## Mean nearest-neighbour distance and effective electron mass of sheets that contain tellurium

Calculated values of mean nearest-neighbour distance and effective electron mass are given below for 6 sheets that contain tellurium. All were obtained with rev-vdW-DF2 using CP2K.

| crystal | form | mean nearest-neighbour distance (Å) | electron mass (mₑ) |
|---|---|---|---|
| MoTe2 | single layer | 2.753 | 0.58 |
| WTe2 | 2 layers | 2.757 | 0.32 |
| GaTe | single layer | 2.584 | 0.28 |
| GeSb2Te3Se | single layer | 2.960 | 0.11 |
| GeSb2Te2Se2 | single layer | 2.903 | 0.10 |
| SnSb2Te4 | single layer | 3.104 | 0.10 |

The largest mean nearest-neighbour distance in the table is found for SnSb2Te4 (3.104 Å), the smallest for GaTe (2.584 Å). Where the effective electron mass is larger, the mean nearest-neighbour distance is, as a rule, smaller. This tendency is not followed by MoTe2 and GaTe. Although MoTe2 has the larger effective electron mass (0.58 mₑ against 0.28 mₑ), its mean nearest-neighbour distance is larger (2.753 Å against 2.584 Å).